This table lists the formation energy and maximum atomic spin moment of 19 crystals of space group Fm-3m, calculated with PBE in VASP 6.6.1.

| crystal | formation energy (eV/atom) | max. spin moment of an atom (μB) |
|---|---|---|
| La3Ni20P6 | −0.50 | 0.0 |
| MgAl2Fe20B6 | −0.23 | 2.2 |
| V6Mn6Be9Cu8 | 0.13 | 2.8 |
| Ta2Co21B6 | −0.28 | 1.6 |
| Li6MnCl8 | −1.70 | 4.4 |
| Co21Mo2B6 | −0.22 | 1.6 |
| Nb6Fe8Ni8Si7 | −0.50 | 0.3 |
| Zn3Ni20B6 | −0.28 | 0.0 |
| Zr6Ga16FeOs6 | −0.33 | 1.4 |
| Ti2Ni21C6 | −0.01 | 0.0 |
| TaFePb2Se6 | −0.18 | 3.1 |
| Zr6Ni16Ge7 | −0.60 | 0.0 |
| Fe3Si | −0.32 | 2.5 |
| MnNi6S8 | −0.29 | 2.7 |
| Mg16Sc6Co7 | 0.05 | 0.0 |
| Zr6Be15Co8 | −0.32 | 0.0 |
| Mn3Pt20P6 | −0.26 | 4.2 |
| Ni20Sn3C6 | 0.11 | 0.0 |
| Zr6Mn7Al16 | −0.36 | 2.5 |

At 0.13 eV/atom, the formation energy of V6Mn6Be9Cu8 is the highest formation energy here. The lowest formation energy is that of Li6MnCl8, at −1.70 eV/atom. Knowing the formation energy of a crystal here doesn't tell you much about its maximum atomic spin moment.